Work function, net spin moment per atom and density of states near the Fermi level for a set of films that contain nickel

Below are calculated values of work function, net spin moment per atom and density of states near the Fermi level for 14 films that contain nickel. The calculations used vdW-DF-C09 in SIESTA 5.4.2. Structures were relaxed beforehand with PBEsol.

| crystal | crystal structure | film | work function (eV) | net moment per atom (μB) | DOS within 0.2 eV of the Fermi level (states/eV per atom) |
|---|---|---|---|---|---|
| Ni3Pd2Pt(100) | – | 13 Å, Pt at the surface | 5.368 | 0.544 | 1.712 |
| Ni3AuPd2(100) | – | 13 Å, Au at the surface | 5.181 | 0.446 | 1.468 |
| NiCu(100) | C2/m | 4.0 Å | 5.169 | 0.179 | 1.148 |
| NiPt(110) | P4/mmm | 7.6 Å | 5.158 | 0.476 | 1.646 |
| NiPd(100) | – | 13 Å, Pd at the surface | 5.111 | 0.545 | 1.624 |
| FeNi3(111) | Cu3Au type | 6.0 Å | 5.085 | 1.208 | 0.989 |
| NiAu(001) | C2/m | 8.6 Å | 5.057 | 0.225 | 1.313 |
| Ni3CuPd2(100) | – | 13 Å, Cu at the surface | 4.791 | 0.430 | 1.466 |
| Co3Ni2Ir(10-10) | P-3m1 | 8.8 Å | 4.716 | 1.076 | 1.329 |
| Mn3Ni3Sn2(0001) | – | 8 Å, Ni at the surface | 4.545 | 1.144 | 0.882 |
| Al5Fe2Ni7(110) | – | 14 Å, Fe at the surface | 4.515 | 0.505 | 0.646 |
| Mn2NiPd(110) | P4/mmm | 8.1 Å | 4.401 | 2.170 | 0.552 |
| MnGaNi2(100) | I4/mmm | 3.7 Å | 4.189 | 1.110 | 0.588 |
| FeNi(001) | C2/m | 17.0 Å | 3.918 | 1.649 | 0.882 |

In this table, the density of states near the Fermi level tends to be higher where the work function is larger. Compare NiCu(100) with Ni3CuPd2(100). The work function of NiCu(100) is larger, at 5.169 eV versus 4.791 eV. Its density of states near the Fermi level, at 1.148 states/eV per atom versus 1.466 states/eV per atom, is lower all the same.

The largest work function here is 5.368 eV, for Ni3Pd2Pt(100). The smallest is 3.918 eV, for FeNi(001). The 3 crystals that contain manganese have a mean work function of 4.378 eV. The others have a mean of 4.915 eV.